**Crystals of two elements: mean nearest-neighbour distance and density**

Below are 9 crystals of two elements. For each one, the table gives mean nearest-neighbour distance and density. The values come from LDA calculations in SIESTA 5.4.2.

| crystal | mean nearest-neighbour distance (Å) | density (g/cm³) |
|---|---|---|
| VPt (Pmma) | 2.6339 | 15.104 |
| ZrSe2 (P6_3/mmc) | 2.6919 | 5.717 |
| CuPd (CsCl type) | 2.5369 | 11.228 |
| NbB (Cmcm) | 2.1281 | 7.781 |
| Ti2Ta (P3m1) | 2.7058 | 9.366 |
| VSe (WC type) | 2.4870 | 7.192 |
| TiSi (Cmmm) | 2.6002 | 4.556 |
| NbP (Pnma) | 2.4732 | 6.558 |
| GeSn (wurtzite) | 2.6349 | 5.623 |

The density ranges from 4.556 g/cm³ for TiSi to 15.104 g/cm³ for VPt. Sorting by density gives no clear order in mean nearest-neighbour distance. The two look unrelated in this set.